Crystals of space group P-6m2 that contain arsenic: mean nearest-neighbour distance and maximum zone-centre phonon frequency without LO shift

Using PBE+D3(BJ) as implemented in VASP, the mean nearest-neighbour distance and maximum zone-centre phonon frequency without LO shift were calculated for 7 crystals of space group P-6m2 that contain arsenic. The results are shown below. The mean atomic mass is not a result of the calculations. It follows directly from the chemical formula.

\begin{tabular}{lrrr}
\hline
crystal & mean atomic mass (u) & mean nearest-neighbour distance (Å) & max. phonon at Γ, no LO shift (cm⁻¹) \\
\hline
Al2B2AsPN2 & 26 & 1.8510 & 1011 \\
AlBAsN & 32 & 1.8782 & 947 \\
GaBAsN & 42 & 1.9005 & 908 \\
AlB5As6 & 44 & 2.0346 & 737 \\
AlBAs2 & 47 & 2.1910 & 573 \\
InBAsN & 54 & 2.0134 & 723 \\
ReAsF & 93 & 2.4853 & 349 \\
\hline
\end{tabular}

Here the maximum zone-centre phonon frequency without LO shift and the mean atomic mass tend to move in opposite directions. A case that runs against it is InBAsN, whose maximum zone-centre phonon frequency without LO shift of 723 cm⁻¹ exceeds the 573 cm⁻¹ of AlBAs2, while its mean atomic mass of 54 u is higher than the value for AlBAs2, 47 u.